# Computed minimum direct gap, effective electron mass, lattice parameter a and effective hole mass for crystals of space group R3m that contain selenium

The table lists the minimum direct gap, effective electron mass, lattice parameter a and effective hole mass of 6 crystals of space group R3m that contain selenium, calculated with optB88-vdW in CP2K.

| crystal | minimum direct gap (eV) | electron mass (mₑ) | a (Å) | hole mass (mₑ) |
|---|---|---|---|---|
| BiSbTeSe2 | 0.38 | 0.119 | 4.284 | 0.173 |
| Ge4PbTe2Se3 | 0.76 | 0.222 | 4.194 | 0.342 |
| Sc2TeSe2 | 1.11 | 0.514 | 3.944 | 0.434 |
| MoSe2 | 1.38 | 0.675 | 3.355 | 0.987 |
| MgZnSe2 | 1.39 | 0.119 | 4.156 | 0.298 |
| ScZnAsSe | 1.62 | 0.177 | 4.190 | 1.614 |

A larger effective electron mass is, for the most part, accompanied by a smaller lattice parameter a. Ge4PbTe2Se3 and MgZnSe2 run against this tendency. The effective electron mass of Ge4PbTe2Se3 is larger (0.222 mₑ against 0.119 mₑ), yet its lattice parameter a is larger (4.194 Å against 4.156 Å).